For 7 crystals that contain phosphorus, the following table gives the mean nearest-neighbour distance and minimum direct gap as calculated with PBE+D3 in GPAW. The mean atomic mass is included for reference and follows from the formula alone.

| crystal | structure | mean atomic mass (u) | mean nearest-neighbour distance (Å) | minimum direct gap (eV) |
|---|---|---|---|---|
| BP | zinc blende | 21 | 1.9609 | 3.415 |
| Ga6AsP5 | P3m1 | 54 | 2.3963 | 1.003 |
| Ga2AsP | P-4m2 | 61 | 2.4190 | 0.899 |
| AlGa2P3 | P3m1 | 43 | 2.3784 | 1.821 |
| GaIn3P4 | P-4m2 | 67 | 2.5003 | 0.700 |
| GaAlP2 | P3m1 | 40 | 2.3776 | 1.715 |
| InP | zinc blende | 73 | 2.5591 | 0.576 |

Looking down the minimum direct gap column, the largest value belongs to BP (3.415 eV) and the smallest to InP (0.576 eV). The minimum direct gap and the mean nearest-neighbour distance mostly pull in opposite directions here: a larger minimum direct gap usually comes with a smaller mean nearest-neighbour distance. Not all crystals follow this pattern. The minimum direct gap is larger for AlGa2P3 (1.821 eV) than for GaAlP2 (1.715 eV), whereas the mean nearest-neighbour distance of AlGa2P3 (2.3784 Å) is larger than that of GaAlP2 (2.3776 Å).